Point defects in crystals that contain aluminium: distance to the site's neighbours, change in volume per atom and density of states near the Fermi level

Calculated values of distance to the site's neighbours, change in volume per atom and density of states near the Fermi level are given for 6 point defects in crystals that contain aluminium. The calculations used r2SCAN in VASP.

| crystal | crystal structure | defect | mean distance to neighbours (Å) | change in volume (%) | DOS within 0.4 eV of the Fermi level (states/eV per atom) |
|---|---|---|---|---|---|
| Al2Cu | antifluorite | 6.25% Ge | 2.4752 | -0.202 | 0.26 |
| Zr2Al4C5 | R-3m | 25% Cd | 2.3529 | 6.612 | 0.33 |
| Al | fcc | Cd-doped, cell of 27 atoms | 2.8712 | 1.655 | 0.35 |
| Ta3AlC2 | P6_3/mmc | 25% Cd | 3.0826 | 1.612 | 0.26 |
| Al2B3Sb5 | Imm2 | 20% Te | 2.3337 | 0.796 | 0.18 |
| AlInAs2 | P-3m1 | 12.5% Sn | 2.9559 | 4.165 | 0.32 |

The change in volume per atom and the density of states near the Fermi level broadly move together: crystals with a larger change in volume per atom generally have a higher density of states near the Fermi level. For Zr2Al4C5 with 25% Cd and Cd-doped Al the order is different: Zr2Al4C5 with 25% Cd has the larger change in volume per atom (6.612 % versus 1.655 %), while its density of states near the Fermi level (0.33 states/eV per atom) is lower than that of Cd-doped Al (0.35 states/eV per atom). Cd-doped Al has the highest density of states near the Fermi level (0.35 states/eV per atom), while Al2B3Sb5 with 20% Te has the lowest density of states near the Fermi level (0.18 states/eV per atom).